The 11 crystals that contain aluminium in the table below are compared by their mean nearest-neighbour distance and band gap, which were computed with Quantum ESPRESSO at the PBEsol level.

| crystal | structure | mean nearest-neighbour distance (Å) | band gap (eV) |
|---|---|---|---|
| AlSb3AsN3 | P3m1 | 2.22 | 0.0 |
| TiTaAl3Co | Amm2 | 2.62 | 0.0 |
| Al4As3P | Pm | 2.41 | 1.5 |
| AlIn4Sb3As2 | R3m | 2.69 | 0.0 |
| AlP | WC type | 2.54 | 0.0 |
| Al10Ni3Rh2 | P4/mmm | 2.47 | 0.0 |
| Sc2Zn2AlInO8 | Cm | 1.98 | 2.0 |
| LaAl | Cmcm | 2.94 | 0.0 |
| ScAlN2 | I4_1/amd | 2.04 | 0.9 |
| ScAlN2 | Pmc2_1 | 1.94 | 1.6 |
| Ti3Al5 | Pmmm | 2.74 | 0.0 |

At 2.94 Å, the mean nearest-neighbour distance of LaAl is the largest in the table, whereas ScAlN2 (Pmc2_1) has the smallest mean nearest-neighbour distance, with 1.94 Å. The band gap and the mean nearest-neighbour distance appear to be inversely linked, since a larger band gap generally comes with a smaller mean nearest-neighbour distance in this set. Al4As3P does not follow this trend, however: its band gap is larger than that of AlSb3AsN3 (1.5 eV against 0.0 eV), yet its mean nearest-neighbour distance, 2.41 Å, is larger than the 2.22 Å of AlSb3AsN3. Calculations like these do not establish whether all of the crystals can be made in practice, and some of them exist only on paper.